## Reading a table of crystals of four elements: band gap and effective electron mass

The band gap and effective electron mass of 11 crystals of four elements appear in the table that follows. They come from calculations with v2-sregTM, carried out in VASP. All geometries were taken from earlier relaxations with r2SCAN. The mean atomic mass is not a result of the calculations. It follows directly from the chemical formula.

| crystal | mean atomic mass (u) | band gap (eV) | electron mass (mₑ) |
|---|---|---|---|
| Ba2TaBiO6 (R-3) | 76.06 | 2.64 | 0.52 |
| Al3AuAs2Se2 (P-4m2) | 73.21 | 0.92 | 0.13 |
| Ba2TaAsO6 (Fm-3m) | 62.65 | 2.38 | 0.69 |
| BaCaSn2O6 (P4/mmm) | 51.08 | 1.74 | 0.21 |
| ZnIn2SnO6 (R3) | 50.97 | 1.50 | 0.19 |
| LiAl3As2Se2 (P-4m2) | 49.46 | 2.04 | 0.37 |
| Ca2AlAgS4 (I-42m) | 42.91 | 2.14 | 0.29 |
| Mg2AlAgS4 (I-42m) | 38.96 | 2.63 | 0.26 |
| Mg3ZnSn2O8 (R-3m) | 35.98 | 1.55 | 0.26 |
| Sc2AlGaN4 (P3m1) | 30.33 | 2.83 | 0.29 |
| Mg3ZnGe2O8 (R-3m) | 29.40 | 2.74 | 0.31 |

Of all the crystals listed, Ba2TaAsO6 has the largest effective electron mass (0.69 mₑ) and Al3AuAs2Se2 the smallest (0.13 mₑ). As a general tendency, where the effective electron mass is larger, the band gap is larger too. Compare Ba2TaAsO6 with Sc2AlGaN4: Ba2TaAsO6 has the larger effective electron mass, 0.69 mₑ as against 0.29 mₑ, and yet its band gap (2.38 eV) is smaller than that of Sc2AlGaN4 (2.83 eV). Comparing LiAl3As2Se2 with Mg2AlAgS4 gives another exception. Although LiAl3As2Se2 has the larger effective electron mass, at 0.37 mₑ against 0.26 mₑ, its band gap of 2.04 eV is smaller than the 2.63 eV found for Mg2AlAgS4. Taking the 3 crystals that contain barium on their own, we find a mean effective electron mass of 0.47 mₑ. For the remainder the mean is 0.26 mₑ.